**Table of mean nearest-neighbour distance, minimum direct gap and minimum optical phonon frequency for crystals of space group P3m1**

For 12 crystals of space group P3m1, the mean nearest-neighbour distance, minimum direct gap and minimum optical phonon frequency were calculated with PBE+D3(BJ), using GPAW, and are given below. The mean atomic mass in the table was not a result of the calculations but followed from the formula.

| crystal | mean atomic mass (u) | mean nearest-neighbour distance (Å) | minimum direct gap (eV) | min. optical phonon at Γ (cm⁻¹) |
|---|---|---|---|---|
| Ga7InTe3Se5 | 86.28 | 2.531 | 0.273 | 12.3 |
| Hf3Se5S | 106.93 | 2.641 | 1.188 | 20.5 |
| Ga3InSeS3 | 62.39 | 2.432 | 1.116 | 21.3 |
| Cd2TeSe | 107.85 | 2.688 | 0.255 | 26.0 |
| ZrPtS4 | 69.09 | 2.472 | 1.146 | 27.4 |
| Zr2Se3S | 75.24 | 2.638 | 0.876 | 30.1 |
| Mo2TeS3 | 69.28 | 2.457 | 0.955 | 35.6 |
| ZnCdSe2 | 83.93 | 2.500 | 0.734 | 37.5 |
| Zn2IN | 67.92 | 2.145 | 0.227 | 60.4 |
| HfAsI | 126.77 | 2.739 | 1.745 | 77.5 |
| HfPI | 112.12 | 2.681 | 1.996 | 81.0 |
| GaBP2 | 35.62 | 2.079 | 0.927 | 110.9 |

The calculated minimum optical phonon frequency was highest for GaBP2 (110.9 cm⁻¹) and lowest for Ga7InTe3Se5 (12.3 cm⁻¹). No clear relation between the minimum optical phonon frequency and the minimum direct gap was seen in this table. Splitting the table into the 6 crystals that contain selenium and the rest gave mean minimum optical phonon frequencies of 24.6 cm⁻¹ and 65.5 cm⁻¹.